Crystals that contain zinc, calculated mean nearest-neighbour distance and density

Calculated values of mean nearest-neighbour distance and density for 10 crystals that contain zinc follow. Method: PET-OMat-S. Program: UPET. The mean atomic mass is not calculated but follows from the formula.

```
crystal,mean nearest-neighbour distance (Å),mean atomic mass (u),density (g/cm³)
ZnBe2Al2Pd (Pm),2.3378,40.6,4.653
Zn3Hg2Se2S3 (R3m),2.4378,85.1,5.856
ZnCd2Te2Se (Imm2),2.7014,104.1,5.437
Y2ZnP2Br2 (R3m),2.5750,66.4,3.927
ZnAlCd (P4mm),2.7090,68.3,5.893
Zn4Se3S (P3m1),2.4353,66.3,4.838
MgZnSi2N4 (Pc),1.8327,25.2,3.913
GdZn2 (cubic Laves),2.9090,96.0,8.122
MgZnCuO3 (P3m1),1.9801,33.5,4.603
Zn4CdO5 (Cm),2.0210,45.4,5.712
```

Where the mean nearest-neighbour distance is larger, the mean atomic mass is mostly higher as well. ZnBe2Al2Pd and Zn4CdO5 run against the tendency. ZnBe2Al2Pd has the larger mean nearest-neighbour distance, 2.3378 Å against 2.0210 Å, yet the lower mean atomic mass, 40.6 u against 45.4 u.

ZnCd2Te2Se and ZnAlCd have nearly the same mean nearest-neighbour distance (2.7014 Å and 2.7090 Å) but clearly different mean atomic mass (104.1 u and 68.3 u). The mean nearest-neighbour distance ranges from 1.8327 Å for MgZnSi2N4 to 2.9090 Å for GdZn2.